Computed density and lattice parameter a for crystals of space group F-43m that contain ruthenium

The table covers 13 crystals of space group F-43m that contain ruthenium. Their density and lattice parameter a were obtained from calculations with PBE in VASP. No calculation is involved in the mean atomic mass. It is fixed by the formula. With PBE, calculated volumes usually exceed measured ones a little. Densities are correspondingly a little low.

| crystal | density (g/cm³) | mean atomic mass (u) | a (Å) |
|---|---|---|---|
| RuSi4 | 4.45 | 42.7 | 6.82 |
| Al4RuGe | 4.86 | 46.9 | 7.28 |
| RuH4Cl | 5.04 | 23.4 | 5.70 |
| RuB4As | 6.41 | 36.5 | 6.10 |
| PdRu5Si | 6.67 | 91.4 | 8.61 |
| Cr5Ru | 8.18 | 60.2 | 6.64 |
| Ru2C | 8.81 | 71.4 | 5.44 |
| ZrRu4Si | 9.23 | 87.3 | 7.22 |
| InRu2 | 9.43 | 105.7 | 6.07 |
| Ga4PtRu | 10.28 | 95.8 | 7.19 |
| RhRu4Te | 10.90 | 105.8 | 7.28 |
| HfRu5 | 12.21 | 114.0 | 7.19 |
| Pt2Ru | 15.27 | 163.7 | 5.98 |

In this set, knowing the lattice parameter a gives no useful indication of the mean atomic mass. Crystals that contain silicon, 3 in total, average 7.55 Å in lattice parameter a. The remaining crystals average 6.49 Å. The lattice parameter a of InRu2 (6.07 Å) is close to that of Pt2Ru (5.98 Å). Their mean atomic masses, 105.7 u and 163.7 u, are not. In the table, Ru2C has the smallest lattice parameter a, 5.44 Å, and PdRu5Si the largest, 8.61 Å.